The table listed the net spin moment per atom and mean nearest-neighbour distance of 11 films that contain boron, calculated with PBEsol in VASP.

```
crystal        crystal structure                    film  net moment per atom (μB)  mean nearest-neighbour distance (Å)
FeB4(001)                   Pnnm                   9.0 Å                     0.064                               1.7360
NdB6(110)                  Pm-3m                   5.8 Å                     0.522                               1.8530
Fe3NiB4(001)                   –  8 Å, Ni at the surface                     0.593                               1.8993
MnFe3B4(001)                   –  8 Å, Mn at the surface                     0.890                               1.9163
FeNiB2(010)                 Amm2                   8.6 Å                     0.268                               1.9257
FeB(001)                       –   7 Å, B at the surface                     0.666                               1.9320
CrB(001)                       –  9 Å, Cr at the surface                     0.189                               1.9336
Co10B3C2(101)                  –   8 Å, C at the surface                     0.649                               1.9933
Fe5B3P2(001)                   –   7 Å, P at the surface                     0.522                               2.0121
Co2B(101)                      –   8 Å, B at the surface                     0.664                               2.0462
Ti3BSe2(100)                   –  10 Å, B at the surface                     0.079                               2.2791
```

MnFe3B4(001) showed the largest net spin moment per atom in the table (0.890 μB), while the smallest net spin moment per atom, 0.064 μB, was found for FeB4(001). No clear relation between the net spin moment per atom and the mean nearest-neighbour distance appeared in this table.